Listed: formation energies of 11 crystals that contain cerium, computed with PBEsol in GPAW. No calculation was needed for the mean atomic mass, which follows directly from the formula.

```
crystal,formation energy (eV/atom),mean atomic mass (u)
LaCe2Ir9 (R3m),-0.508,179.09
CeTe (zinc blende),-0.599,133.86
CeIr2Si2 (I4/mmm),-1.032,116.15
CePt2Si2 (P4/nmm),-1.098,117.29
CeRh2P2 (P4/nmm),-1.162,81.58
Ba2CeWS6 (P4/mmm),-1.408,79.10
CeTiS2 (R-3m),-1.714,63.03
CeS (rock salt),-2.107,86.09
Ce2InO2 (I4/mmm),-2.385,85.41
Ba2CeTiO6 (P4/mmm),-3.130,55.86
CeO2 (fluorite),-3.498,57.37
```

Of all entries, LaCe2Ir9 has the highest formation energy (−0.508 eV/atom) and CeO2 the lowest (−3.498 eV/atom). Where the mean atomic mass is higher, the formation energy is usually higher as well. Against this trend, the formation energy of CeS (−2.107 eV/atom) is lower than that of CeRh2P2 (−1.162 eV/atom), even though the mean atomic mass of CeS (86.09 u) is higher than that of CeRh2P2 (81.58 u). The 3 crystals that contain oxygen have a mean formation energy of −3.004 eV/atom, the others a mean of −1.204 eV/atom.